For this exercise we take 9 crystals of space group F-43m that contain sulfur and tabulate their formation energy and lattice parameter a. Every value was calculated with PET-OMat-S, using UPET 0.3.1.

```
crystal    formation energy (eV/atom)   a (Å)
LiTi4CuS8                       -1.26  10.079
Ti4FeS8                         -1.18   9.980
AlMo4S8                         -0.88   9.797
V4GeS8                          -0.85   9.692
GaW4S8                          -0.67   9.814
CsCuMoS4                        -0.59  10.266
ZnFeCo4S8                       -0.45   9.563
Co5CuS8                         -0.43   9.387
Cu6BiPS8                        -0.19  10.702
```

No clear tendency links the lattice parameters a to the formation energies of these crystals. At one end of the range of lattice parameters a stands Cu6BiPS8, with 10.702 Å. At the other end is Co5CuS8, with 9.387 Å. Splitting the table, the mean lattice parameter a is 10.108 Å for the 4 crystals that contain copper and 9.769 Å for the remaining ones.